Computed work function and surface energy of selected films with (010) faces

Calculations with PBE in VASP 6.6.1 provided the work function and surface energy of the 13 films with (010) faces in the table.

```
crystal,crystal structure,film,work function (eV),surface energy (J/m²)
NiPtSi2(010),Pmc2_1,5.9 Å,4.736,1.927
TiPdSi2(010),Pmc2_1,9.6 Å,4.622,1.268
NbSn2(010),Fddd,7.4 Å,4.067,1.142
K2CuAs(010),Cmcm,19.1 Å,2.709,0.561
ZrNb2(010),Fmmm,14.8 Å,4.285,1.717
TaW2Mo2(010),Fmm2,4.5 Å,4.550,2.821
Hg(010),bcc,14.1 Å,4.145,0.101
Ta2Mo3(010),Fmmm,4.6 Å,4.556,2.595
TiPtSi(010),Pnma,9.5 Å,4.653,2.238
TiTa3(010),Cmmm,9.3 Å,4.672,2.213
W3Mo(010),Cmmm,6.7 Å,4.789,3.190
TiRe(010),Cmmm,4.6 Å,4.703,2.574
NbW2Mo2(010),Cm,6.8 Å,4.676,3.013
```

For most pairs of crystals in the table, the one with the higher surface energy also has the larger work function. TaW2Mo2(010) and NiPtSi2(010) do not follow this trend. TaW2Mo2(010) has the higher surface energy (2.821 J/m² against 1.927 J/m²), but its work function is smaller (4.550 eV against 4.736 eV). With 4.789 eV, the work function of W3Mo(010) is the largest in the set. With 2.709 eV, that of K2CuAs(010) is the smallest.